The following table gives 18 crystals of space group Cmc2_1 together with their band gaps, as obtained from PBE0@PBE calculations run in GPAW. The structures themselves come from an earlier relaxation with PBEsol, not from the method used for the properties. Do not mistake the mean atomic mass for a computed property, because it comes straight from the formula of each crystal.

| crystal | mean atomic mass (u) | band gap (eV) |
|---|---|---|
| BaZnF4 | 46.45 | 8.0 |
| Si2N2O | 20.04 | 7.3 |
| AlB2N3 | 15.10 | 6.3 |
| Si2SnC3 | 35.15 | 4.1 |
| Al3P2N | 26.15 | 3.4 |
| ZnCd2S3 | 64.40 | 3.2 |
| K2S3 | 34.88 | 3.0 |
| TaNb2N5 | 54.60 | 2.8 |
| InB2N3 | 29.74 | 2.7 |
| Si2P2O | 26.82 | 2.7 |
| Cd3TeS2 | 88.16 | 2.6 |
| Si2As2O | 44.40 | 2.3 |
| Cs2Se3 | 100.55 | 2.2 |
| Cs2Te3 | 129.72 | 1.5 |
| HfSi2C3 | 45.12 | 1.4 |
| Ba2PbP2 | 108.76 | 1.2 |
| Ba2PbAs2 | 126.34 | 1.1 |
| Ba2PbSb2 | 145.08 | 1.0 |

As a rule, though not without exceptions, the crystals whose band gap is larger have a lower mean atomic mass. BaZnF4 and Si2P2O are an example that does not fit. Although the band gap of BaZnF4 is larger (8.0 eV, versus 2.7 eV for Si2P2O), its mean atomic mass is higher (46.45 u, versus 26.82 u). Of all the crystals in the table, BaZnF4 has the largest band gap, at 8.0 eV, and Ba2PbSb2 the smallest band gap, at 1.0 eV.